# Table of minimum direct gap and electron affinity for single layers

Below are calculated minimum direct gap and electron affinity for 8 single layers. The values come from HSE06 calculations run in Quantum ESPRESSO 7.5. Before these calculations, all structures were relaxed with r2SCAN.

| crystal | minimum direct gap (eV) | electron affinity (eV) |
|---|---|---|
| ZnH2O2 | 3.87 | 1.1 |
| CdH2O2 | 3.70 | 1.7 |
| YCl3 | 6.46 | 2.9 |
| HfBr2 | 1.48 | 3.4 |
| ZrBr2 | 1.19 | 3.6 |
| CdBr2 | 4.29 | 3.7 |
| CdCl2 | 5.17 | 3.7 |
| CdI2 | 3.66 | 3.8 |

CdI2 has the largest electron affinity in the table (3.8 eV), and ZnH2O2 has the smallest electron affinity (1.1 eV). Sorting by electron affinity leaves the minimum direct gap without a recognizable pattern. Of the entries, 3 contain bromine. Their mean electron affinity is 3.6 eV, compared with 2.6 eV for the remainder.